Listed below are 10 point defects in crystals that contain phosphorus with their maximum shift of a host atom and defect formation energy. These are calculated values, obtained with PBE in GPAW.

| crystal | crystal structure | defect | max. shift of a host atom (Å) | defect formation energy (eV) |
|---|---|---|---|---|
| AlBPN | P3m1 | N vacancy, −1% biaxial strain in the (0001) plane, cell of 35 atoms | 0.09 | 4.38 |
| B6P | R-3m | P vacancy, cell of 27 atoms | 0.04 | 6.36 |
| MgGeP2 | I-42d | Mg vacancy, cell of 31 atoms | 0.14 | 3.72 |
| Al3B3AsP5 | Pmm2 | As interstitial, cell of 25 atoms | 1.56 | 3.37 |
| Li3Be4AgP4 | I4mm | P vacancy (site 1 of 3), cell of 23 atoms | 2.21 | 2.16 |
| Al4AsP3 | R3m | P vacancy (site 1 of 3), cell of 31 atoms | 0.47 | 4.03 |
| AlCuGe2P4 | I-4 | Cu-on-Ge antisite (site 1 of 2), cell of 32 atoms | 0.09 | 1.27 |
| AlIn3P4 | P-43m | Al vacancy, cell of 31 atoms | 0.06 | 4.99 |
| GaAlP2 | R3m | Ga-on-Al antisite, cell of 28 atoms | 0.03 | 0.15 |
| Al8AsP7 | Pmm2 | P-on-Al antisite (site 1 of 6), cell of 32 atoms | 0.06 | 2.83 |

In the table, the P vacancy in B6P has the highest defect formation energy and the Ga-on-Al antisite in GaAlP2 the lowest defect formation energy, with values of 6.36 eV and 0.15 eV respectively. Across these crystals, the defect formation energy and the maximum shift of a host atom vary without any clear relation to each other.

I have treated the defects as neutral, and the energies are stated relative to the pure elements, with which atoms are exchanged.